### Table: ionisation energy and electron affinity for films that contain nitrogen

The table below lists the ionisation energy and electron affinity of 14 films that contain nitrogen, all calculated with HSE06@PBE in GPAW. Keep in mind that the geometries were taken from an r2SCAN relaxation done beforehand.

```json
[
  {"crystal": "Ca2BrN(11-20)", "crystal structure": "R-3m", "film": "7.3 Å", "ionisation energy (eV)": 3.76, "electron affinity (eV)": 1.68},
  {"crystal": "Si3As3N(0001)", "crystal structure": "P6_3/m", "film": "3.8 Å", "ionisation energy (eV)": 6.21, "electron affinity (eV)": 3.34},
  {"crystal": "Li4HN(001)", "crystal structure": "I4_1/a", "film": "12.3 Å", "ionisation energy (eV)": 3.24, "electron affinity (eV)": 1.30},
  {"crystal": "InAlN2(11-20)", "crystal structure": "R3m", "film": "6.6 Å", "ionisation energy (eV)": 6.04, "electron affinity (eV)": 4.06},
  {"crystal": "YN(001)", "crystal structure": "rock salt", "film": "9.7 Å", "ionisation energy (eV)": 3.90, "electron affinity (eV)": 2.49},
  {"crystal": "AlBN2(010)", "crystal structure": "Cm", "film": "5.3 Å", "ionisation energy (eV)": 5.87, "electron affinity (eV)": 2.65},
  {"crystal": "KCSN(010)", "crystal structure": "Pbcm", "film": "13.1 Å", "ionisation energy (eV)": 6.65, "electron affinity (eV)": 1.31},
  {"crystal": "AlN(001)", "crystal structure": "rock salt", "film": "4.0 Å", "ionisation energy (eV)": 5.77, "electron affinity (eV)": 1.63},
  {"crystal": "GaAlN2(010)", "crystal structure": "Cm", "film": "6.3 Å", "ionisation energy (eV)": 6.72, "electron affinity (eV)": 3.15},
  {"crystal": "HfMoN2O2(110)", "crystal structure": "C2/m", "film": "11.2 Å", "ionisation energy (eV)": 6.68, "electron affinity (eV)": 3.94},
  {"crystal": "BN(110)", "crystal structure": "zinc blende", "film": "3.8 Å", "ionisation energy (eV)": 7.15, "electron affinity (eV)": 5.21},
  {"crystal": "NaTaN2(11-20)", "crystal structure": "R-3m", "film": "6.2 Å", "ionisation energy (eV)": 4.61, "electron affinity (eV)": 1.94},
  {"crystal": "Ca2ZnN2(100)", "crystal structure": "I4/mmm", "film": "3.6 Å", "ionisation energy (eV)": 2.69, "electron affinity (eV)": 1.44},
  {"crystal": "MgGeN2(11-20)", "crystal structure": "R3m", "film": "4.8 Å", "ionisation energy (eV)": 6.01, "electron affinity (eV)": 4.20}
]
```

No crystal in the table has an electron affinity above that of BN(110) (5.21 eV) or below that of Li4HN(001) (1.30 eV). Where the electron affinity is larger, the ionisation energy is usually higher too. Take YN(001) (electron affinity 2.49 eV, ionisation energy 3.90 eV) and KCSN(010) (electron affinity 1.31 eV, ionisation energy 6.65 eV). The first has the larger electron affinity, but its ionisation energy is lower, which goes against the trend. Li4HN(001) and KCSN(010) have nearly the same electron affinity, 1.30 eV and 1.31 eV, but clearly different values of the ionisation energy, 3.24 eV and 6.65 eV.